### Crystals that contain nickel: maximum atomic spin moment and density of states near the Fermi level

Below are the maximum atomic spin moment and density of states near the Fermi level for 8 crystals that contain nickel. All values were calculated with LDA using CP2K. Structures were not relaxed with the method used here but earlier, with PBEsol.

```
crystal      structure  max. spin moment of an atom (μB)  DOS within 0.2 eV of the Fermi level (states/eV per atom)
Fe2Ni5            C2/m                               2.7                                                        1.0
Fe2CoNi           P2/m                               2.7                                                        0.9
Fe4Ni             C2/m                               2.6                                                        0.9
FeNiB             Fmmm                               1.8                                                        0.8
NiCu           WC type                               0.1                                                        0.9
Cr3Fe3Ni2N2      P-4m2                               0.0                                                        1.5
CoNiO3             R-3                               0.0                                                        0.8
Mn3Co3Ni2         P4mm                               0.0                                                        1.9
```

For these crystals, the density of states near the Fermi level does not follow the maximum atomic spin moment in any clear way.